# Computed effective hole mass and effective electron mass for crystals of three elements

This table gives calculated effective hole mass and effective electron mass for 9 crystals of three elements. The calculations used LDA and were run in SIESTA.

| crystal | structure | hole mass (mₑ) | electron mass (mₑ) |
|---|---|---|---|
| Cu5AuBr6 | P3m1 | 0.5 | 0.141 |
| AlBN2 | Cm | 0.9 | 0.707 |
| Cu3PS4 | I-42m | 0.4 | 0.521 |
| PbZrO3 | P4mm | 0.5 | 0.310 |
| Zn6TeS5 | P31m | 0.4 | 0.164 |
| Ca2PI | P3m1 | 1.1 | 0.704 |
| Cd5Te4Se | I-4 | 0.1 | 0.051 |
| AlAgS2 | P3m1 | 0.7 | 0.362 |
| HfSiC2 | P3m1 | 0.8 | 0.560 |

As a rule, though with some exceptions, the effective hole mass is larger for crystals whose effective electron mass is larger. Against this tendency, the effective hole mass of Cu3PS4 is smaller than that of Cu5AuBr6, 0.4 mₑ as opposed to 0.5 mₑ, even though Cu3PS4 has the larger effective electron mass of the two (0.521 mₑ as opposed to 0.141 mₑ).